Below are 10 crystals of space group Cm with their mean nearest-neighbour distance, longitudinal speed of sound and maximum zone-centre phonon frequency without LO shift, all computed with PET-MAD-S 1.6 using UPET.

```
crystal      mean nearest-neighbour distance (Å)  longitudinal speed of sound (km/s)  max. phonon at Γ, no LO shift (cm⁻¹)
Zn4TeSe3                                  2.4803                                 4.2                                211.65
Ga3In3SbAs5                               2.5354                                 4.2                                249.76
TaW2SiGe5                                 2.6754                                 5.5                                312.06
Zn4HgSe2S3                                2.3873                                 4.3                                328.85
Mg7Te5SeS                                 2.6576                                 4.1                                329.71
Al7AsP6                                   2.3758                                 7.4                                442.94
Zr4HfNbN6                                 2.2522                                 6.7                                515.72
Ta4VCN4                                   2.1707                                 6.6                                744.70
Al4GaInN6                                 1.9090                                 8.6                                799.27
InB5N6                                    1.5347                                10.3                               1276.47
```

- The longitudinal speed of sound ranges from 4.1 km/s for Mg7Te5SeS to 10.3 km/s for InB5N6.
- Sorting by longitudinal speed of sound roughly reverses the order by mean nearest-neighbour distance, with smaller mean nearest-neighbour distances mostly among crystals of higher longitudinal speed of sound.
- Not every pair fits. Although the longitudinal speed of sound of TaW2SiGe5 is higher than that of Zn4TeSe3 (5.5 km/s, 4.2 km/s), its mean nearest-neighbour distance, 2.6754 Å, is larger than the 2.4803 Å of Zn4TeSe3.
- A further exception is Al7AsP6 compared with Ta4VCN4. The longitudinal speed of sound of Al7AsP6 (7.4 km/s) is higher than that of Ta4VCN4 (6.6 km/s), but its mean nearest-neighbour distance (2.3758 Å) is larger than that of Ta4VCN4 (2.1707 Å).